# Computed band gap and formation energy of crystals that contain scandium

The table lists the band gap and formation energy of 9 crystals that contain scandium, which we calculate with PBEsol in VASP 6.6.1.

```
crystal              band gap (eV)  formation energy (eV/atom)
Gd3YSc4O12 (Pm)              3.350                       -3.64
NaScHf2O6 (Pmm2)             2.980                       -3.18
ScCuSO (R3m)                 0.294                       -1.78
Sc3Ge2N3O4 (I-4m2)           1.363                       -1.67
Y2Sc2BN5 (R3m)               0.000                       -1.19
Sc2Al4GaBN8 (I-4m2)          2.523                       -1.18
Sc2GaInN4 (P2_1/m)           1.347                       -1.00
ScZnNi (Cmcm)                0.000                       -0.49
Sc2NbVAl4Sb4 (C222)          0.000                       -0.27
```

The formation energy spans from -3.64 eV/atom for Gd3YSc4O12 to -0.27 eV/atom for Sc2NbVAl4Sb4. The band gap and the formation energy tend to run in opposite directions: where the band gap is larger, the formation energy is usually lower. A case that does not fit is the comparison of Sc2Al4GaBN8 (band gap 2.523 eV, formation energy -1.18 eV/atom) with ScCuSO (band gap 0.294 eV, formation energy -1.78 eV/atom), where the larger band gap is accompanied by a higher formation energy. The mean formation energy is -2.57 eV/atom among the 4 crystals that contain oxygen and -0.83 eV/atom among the others. Band gaps from PBEsol usually come out smaller than measured ones.